## Calculated electron affinity, ionisation energy and band gap of films with (11-20) faces

Listed below are the electron affinity, ionisation energy and band gap of 7 films with (11-20) faces. The numbers come from calculations with PBE+D3(BJ) as the method and CP2K as the code. Structural relaxation was not part of these runs. It had been done before, with r2SCAN.

```
crystal             crystal structure    film  electron affinity (eV)  ionisation energy (eV)  band gap (eV)
MgSe(11-20)                  wurtzite   6.3 Å                   3.203                    6.00          2.793
Mg2Hg2SeS3(11-20)                 R3m  10.5 Å                   4.483                    5.89          1.402
Cd3Hg2Se2S3(11-20)                R3m   8.6 Å                   4.358                    5.58          1.224
AlGa2AsP2(11-20)                 P3m1   7.9 Å                   4.182                    5.44          1.253
AlGa4As5(11-20)                   R3m   4.0 Å                   3.450                    5.17          1.718
Cd2Hg2Te3Se(11-20)                R3m   9.3 Å                   4.045                    5.16          1.115
Ga2SbAs(11-20)                   P3m1  10.6 Å                   3.981                    4.79          0.807
```

As a rule, where the ionisation energy is higher, the band gap is larger too. The tendency does not hold for Cd3Hg2Se2S3(11-20) compared with AlGa4As5(11-20). With 5.58 eV its ionisation energy is higher than the 5.17 eV of AlGa4As5(11-20), while its band gap of 1.224 eV is smaller than 1.718 eV. The largest band gap in this set belongs to MgSe(11-20) (2.793 eV) and the smallest to Ga2SbAs(11-20) (0.807 eV).